**Computed effective electron mass, formation energy, band gap and effective hole mass across crystals of space group Cmm2**

The effective electron mass, formation energy, band gap and effective hole mass of 11 crystals of space group Cmm2 follow, all computed in VASP 6.6.1 with PBEsol. Calculations with PBEsol usually give band gaps smaller than experiment.

| crystal | electron mass (mₑ) | formation energy (eV/atom) | band gap (eV) | hole mass (mₑ) |
|---|---|---|---|---|
| Zr2SiSnO8 | 1.3 | -2.7906 | 2.786 | 2.02 |
| Zr2GeSnO8 | 0.6 | -2.5706 | 2.492 | 1.85 |
| ZrHf2SiO8 | 0.7 | -3.2936 | 2.590 | 2.17 |
| Ti2GeSnO8 | 1.4 | -2.4150 | 1.566 | 1.63 |
| Ti2SiSnO8 | 1.5 | -2.6471 | 1.620 | 1.72 |
| ZrSn2PbO8 | 0.3 | -1.9679 | 1.091 | 1.65 |
| Mg5Cd3S8 | 0.2 | -1.1146 | 2.231 | 0.58 |
| Mg3Zn3Cd2Se8 | 0.1 | -0.8344 | 1.419 | 0.32 |
| Sr2Ca2As2O | 0.3 | -1.6863 | 1.114 | 0.34 |
| HfSiGeSnO8 | 0.3 | -2.3944 | 2.084 | 1.52 |
| Hf2GeSnO8 | 0.4 | -2.6465 | 2.479 | 1.79 |

The largest effective electron mass belongs to Ti2SiSnO8 (1.5 mₑ), the smallest to Mg3Zn3Cd2Se8 (0.1 mₑ). Across the table, effective electron masses and formation energies mostly move in opposite directions. Exceptions exist, among them Ti2GeSnO8 and ZrHf2SiO8. The effective electron mass of Ti2GeSnO8 is larger (1.4 mₑ versus 0.7 mₑ), while its formation energy is higher (-2.4150 eV/atom versus -3.2936 eV/atom).